## The density of states near the Fermi level, band gap and volume per atom of crystals that contain hafnium

Using AM05 in VASP 6.6.1, we calculated the density of states near the Fermi level, band gap and volume per atom of 13 crystals that contain hafnium, and the results are collected in the table below. The mean atomic mass needs no calculation of this kind, as it follows from the formula alone.

```
crystal    structure  DOS within 0.2 eV of the Fermi level (states/eV per atom)  mean atomic mass (u)  band gap (eV)  volume per atom (Å³)
Zr3HfC4        Pm-3m                                                       0.13                    63           0.00                12.556
Hf3TiGe4        Cmmm                                                       0.28                   109           0.00                18.727
HfNi2Si2      I4/mmm                                                       0.52                    70           0.00                13.168
Hf4CN3          Cmmm                                                       0.26                    96           0.00                11.507
HfTiWSi6          P2                                                       0.25                    64           0.00                14.112
HfWN2         P4/mmm                                                       0.50                    98           0.00                10.540
Ba2HfNbO6     P4/mmm                                                       0.24                    64           0.00                14.052
HfNbC2        P4/mmm                                                       0.29                    74           0.00                11.497
ZrHfN2        P4/mmm                                                       0.30                    74           0.00                11.518
Hf2AlC          R-3m                                                       0.28                    99           0.00                16.201
ZrHfN2         P-6m2                                                       0.26                    74           0.00                11.527
HfTa          P4/mmm                                                       1.34                   180           0.00                19.457
Hf3TiB4         Cmmm                                                       0.53                    78           0.00                13.111
```

HfTa has the largest volume per atom in the table, 19.457 Å³, and HfWN2 the smallest volume per atom, 10.540 Å³. The mean atomic mass and the volume per atom show no clear relation to each other here. The mean atomic mass of HfWN2 (98 u) is close to that of Hf2AlC (99 u), but the volume per atom is not: 10.540 Å³ for HfWN2, 16.201 Å³ for Hf2AlC.